Crystals that contain niobium: bulk modulus and maximum zone-centre phonon frequency without LO shift

Here are 9 crystals that contain niobium. For each one the table gives the bulk modulus and maximum zone-centre phonon frequency without LO shift. These are calculated values, from PBE runs in VASP.

```
crystal   structure  bulk modulus (GPa)  max. phonon at Γ, no LO shift (cm⁻¹)
NbAl5        P6_322                 105                                358.89
Nb3Al8         C2/m                 126                                344.25
TaNbP4           Cm                 157                                428.60
NbNiSi     P4_2/mmc                 159                                314.49
NbAl3Pt2     Pmc2_1                 160                                381.36
TaNbC         P-3m1                 240                                626.38
TaNbCN         P3m1                 313                                713.62
Ta2NbC3      I4/mmm                 316                                613.48
TaNbN2         Amm2                 331                                576.22
```

Of all the crystals here, TaNbCN has the highest maximum zone-centre phonon frequency without LO shift: 713.62 cm⁻¹. At the other end sits NbNiSi, with 314.49 cm⁻¹. Crystals with a higher bulk modulus tend to have a higher maximum zone-centre phonon frequency without LO shift as well. The rule is not strict. Compare NbNiSi and NbAl5. NbNiSi has the higher bulk modulus, 159 GPa against 105 GPa. But its maximum zone-centre phonon frequency without LO shift, 314.49 cm⁻¹, is lower than the 358.89 cm⁻¹ of NbAl5. 3 crystals in the table contain carbon. Their mean maximum zone-centre phonon frequency without LO shift is 651.16 cm⁻¹. The rest average 400.63 cm⁻¹.